## A table of volume per atom and band gap for crystals of space group Cm that contain oxygen

Calculations with PBE in VASP 6.6.1 gave volume per atom and band gap for 9 crystals of space group Cm that contain oxygen. The results are listed below. The mean atomic mass is listed for reference. It was not computed. It is fixed by the formula.

```
crystal,mean atomic mass (u),volume per atom (Å³),band gap (eV)
Sc3GaO6,30,11.9,3.64
Zn4B3SbO10,32,12.0,2.29
MgZrO3,33,12.3,3.03
ZrSiSn2O8,40,27.1,2.97
Zn5CuO6,41,12.3,0.00
Hf2TiVO8,49,13.4,0.52
CdSn3O4,67,18.2,0.80
Hf2Sn2S5O3,67,19.8,0.31
Tl6BiSbO6,118,25.0,1.32
```

In this set, ZrSiSn2O8 has the largest volume per atom: 27.1 Å³. Sc3GaO6 lies at the other end, with 11.9 Å³. There is a trend here. As the volume per atom goes up, the mean atomic mass tends to go up too. Expect some exceptions. Not every pair follows the trend. For ZrSiSn2O8 the volume per atom is 27.1 Å³ and the mean atomic mass is 40 u. For CdSn3O4 they are 18.2 Å³ and 67 u. So ZrSiSn2O8 has the larger volume per atom, but its mean atomic mass is lower. Compare two groups. Group one: the 3 crystals that contain tin, with a mean volume per atom of 21.7 Å³. Group two: the rest, with 14.5 Å³.